The density, formation energy and lattice parameter a of crystals of space group P6_3/mmc that contain carbon

Below are calculated values for 7 crystals of space group P6_3/mmc that contain carbon. The table gives the density, formation energy and lattice parameter a, computed with r2SCAN+rVV10 in VASP.

| crystal | density (g/cm³) | formation energy (eV/atom) | a (Å) |
|---|---|---|---|
| Ti3GaC2 | 5.284 | -0.977 | 3.076 |
| GeC | 4.333 | 0.804 | 3.214 |
| Cr2GeC | 7.182 | 0.025 | 2.911 |
| Cr2AlC | 5.478 | -0.092 | 2.819 |
| Ti3GeC2 | 5.439 | -1.012 | 3.086 |
| Cr2GaC | 7.133 | -0.053 | 2.841 |
| SiC | 2.252 | 0.198 | 3.078 |

Crystals with a higher density mostly have a smaller lattice parameter a. An exception to the trend: Cr2GeC has a higher density than Cr2AlC (7.182 g/cm³ against 5.478 g/cm³), but a larger lattice parameter a (2.911 Å against 2.819 Å). At the top of the range in lattice parameter a is GeC, with 3.214 Å. At the bottom is Cr2AlC, with 2.819 Å.